# Calculated surface energy and band gap of films with (110) faces

For 10 films with (110) faces, the surface energy and band gap were calculated with PBE using GPAW 26.7.0 and are given below.

```
crystal       crystal structure    film  surface energy (J/m²)  band gap (eV)
GaCuSe2(110)              I-42d  12.0 Å                    0.3           0.79
NiH(110)              rock salt   5.3 Å                    1.5           0.00
ZrGeTe4(110)             Cmc2_1  11.5 Å                    0.5           0.48
LiGaTe2(110)              I-42d   6.8 Å                    0.3           1.80
CsTlICl(110)               P4mm  10.6 Å                    0.1           2.89
BP(110)             zinc blende   9.5 Å                    2.0           0.50
NiSi2(110)             fluorite   7.7 Å                    1.1           0.00
Ta(110)                     bcc  13.9 Å                    2.3           0.00
NiRu(110)                P4/mmm   5.5 Å                    2.5           0.00
ZrC(110)              rock salt   5.0 Å                    3.3           0.00
```

- The 3 crystals that contain nickel have a mean band gap of 0.00 eV. For the others, the mean is 0.92 eV.
- Crystals with a higher surface energy mostly have a smaller band gap.
- The tendency fails for BP(110) and NiSi2(110). Although BP(110) has the higher surface energy, 2.0 J/m² against 1.1 J/m², its band gap of 0.50 eV is larger than the 0.00 eV of NiSi2(110).